### Crystals that contain niobium: mean nearest-neighbour distance, density and formation energy

Using HSE06 in the unnamed plane-wave code, we calculated the mean nearest-neighbour distance, density and formation energy of 10 crystals that contain niobium, and the results are listed below. For mean atomic mass, the formula is all that is needed, so this column is not a calculated property.

```
crystal             mean atomic mass (u)  mean nearest-neighbour distance (Å)  density (g/cm³)  formation energy (eV/atom)
NbIn (R-3m)                       103.86                                2.936            8.328                       0.212
TaNb5 (F-43m)                     107.58                                2.848            9.690                       0.089
TiNbPd14 (Cmmm)                   101.92                                2.723           11.314                      -0.441
TaNbSi (Fmmm)                     100.65                                2.599           10.398                      -0.685
NbMoSi (Fmmm)                      72.31                                2.561            7.943                      -0.477
Nb2VNi (Ama2)                      73.86                                2.513            8.229                      -0.023
NbV2Si6 (C222)                     40.37                                2.480            5.110                      -0.539
Nb2CoNi2Si4 (P3m1)                 52.72                                2.344            6.099                      -0.156
Hf2Nb2CN3 (P4mm)                   74.60                                2.181           11.017                      -1.336
NbAlN2 (P3m1)                      36.98                                1.940            5.177                      -0.892
```

A higher formation energy mostly comes with a larger mean nearest-neighbour distance in this table, though not in every case. Counterexample: Nb2CoNi2Si4, formation energy -0.156 eV/atom, mean nearest-neighbour distance 2.344 Å, against TaNbSi, formation energy -0.685 eV/atom, mean nearest-neighbour distance 2.599 Å. The formation energy is higher for Nb2CoNi2Si4, the mean nearest-neighbour distance smaller. Nb2VNi and TiNbPd14 are another exception: Nb2VNi has the higher formation energy (-0.023 eV/atom against -0.441 eV/atom), yet its mean nearest-neighbour distance is smaller (2.513 Å against 2.723 Å). At the top end of the formation energy range sits NbIn with 0.212 eV/atom, and at the bottom end sits Hf2Nb2CN3 with -1.336 eV/atom.